## Computed density and volume per atom for crystals of two elements

The following table gives calculated density and volume per atom for 13 crystals of two elements. The calculations used PBE+SOC and were carried out in the unnamed code. The mean atomic mass in the table is not a calculated result. It follows directly from the formula.

| crystal | density (g/cm³) | volume per atom (Å³) | mean atomic mass (u) |
|---|---|---|---|
| MoBi (rock salt) | 11 | 23.0 | 152 |
| GdN (rock salt) | 9 | 15.5 | 86 |
| NbAs (rock salt) | 8 | 18.4 | 84 |
| NiO (rock salt) | 6 | 9.6 | 37 |
| CdF2 (fluorite) | 6 | 13.7 | 50 |
| Cu2O (Pn-3m) | 6 | 13.2 | 48 |
| GaN (zinc blende) | 6 | 11.8 | 42 |
| GaAs (WC type) | 6 | 20.7 | 72 |
| CdSe (wurtzite) | 5 | 29.8 | 96 |
| GaP (rock salt) | 5 | 17.2 | 50 |
| MnSi (rock salt) | 5 | 14.2 | 42 |
| KI (rock salt) | 3 | 46.0 | 83 |
| Li2Se (antifluorite) | 3 | 18.0 | 31 |

Sorting by volume per atom and by mean atomic mass gives broadly similar orders, since crystals with a larger volume per atom tend to have a higher mean atomic mass. When Li2Se and CdF2 are compared, the tendency is reversed: Li2Se has the larger volume per atom, 18.0 Å³ against 13.7 Å³, yet its mean atomic mass is lower, 31 u against 50 u. The volume per atom spans a range from 9.6 Å³ for NiO up to 46.0 Å³ for KI.